### Calculated refractive index and isotopically pure lattice thermal conductivity at 300 K for crystals that contain gallium

Let's start with the table. It has 9 crystals that contain gallium, and the refractive index and isotopically pure lattice thermal conductivity at 300 K for each come from calculations with PBEsol in VASP 6.6.1.

| crystal | structure | long-wavelength refractive index | lattice thermal conductivity at 300 K, single isotopes (W/(m K)) |
|---|---|---|---|
| ZnGa2O4 | spinel | 2.0 | 22.7 |
| InGaZnO4 | Imma | 2.1 | 14.1 |
| GaInO3 | R32 | 2.2 | 8.8 |
| Al4GaAs5 | I-4 | 3.2 | 40.4 |
| ScAl2GaN4 | P2/m | 2.7 | 13.1 |
| GaAlP2 | R3m | 3.1 | 49.4 |
| AlGa2N3 | I-4m2 | 2.3 | 123.5 |
| AlGa2N3 | Imm2 | 2.3 | 125.9 |
| ZnGa2S4 | I-4 | 2.5 | 13.2 |

For isotopically pure lattice thermal conductivity at 300 K, the two ends are AlGa2N3 (Imm2) at 125.9 W/(m K) and GaInO3 at 8.8 W/(m K). So here the refractive index doesn't follow the isotopically pure lattice thermal conductivity at 300 K in any obvious way. For the isotopically pure lattice thermal conductivity at 300 K, the 3 crystals that contain nitrogen give a mean of 87.5 W/(m K), and all the others a mean of 24.8 W/(m K).